This table summarises the maximum atomic spin moment and density of states near the Fermi level of 7 point defects in crystals that contain oxygen. Each value comes from an LAK calculation run in VASP. Structural relaxation was carried out separately, using PBEsol, before the properties were calculated.

```
crystal,crystal structure,defect,max. spin moment of an atom (μB),DOS within 0.4 eV of the Fermi level (states/eV per atom)
MnO2,P4_2/mnm,"Mn vacancy, cell of 23 atoms",2.683,0.44
CrO2,P4_2/mnm,"O interstitial, cell of 25 atoms",2.415,0.25
VO2,P4_2/mnm,"V vacancy, cell of 23 atoms",0.790,0.24
Sr2TiRuO6,I4/m,8.33% F,1.319,0.19
HfTiV2O8,Pm,12.5% Cl,1.648,0.12
Ba2TaFeO6,P4/mmm,16.7% N,3.449,0.09
Sr2HfRuO6,I4/m,16.7% N,1.772,0.08
```

The maximum atomic spin moment does not appear to follow the density of states near the Fermi level in any consistent way here. The Mn vacancy in MnO2 tops the table for density of states near the Fermi level with 0.44 states/eV per atom, while Sr2HfRuO6 with 16.7% N comes last with 0.08 states/eV per atom.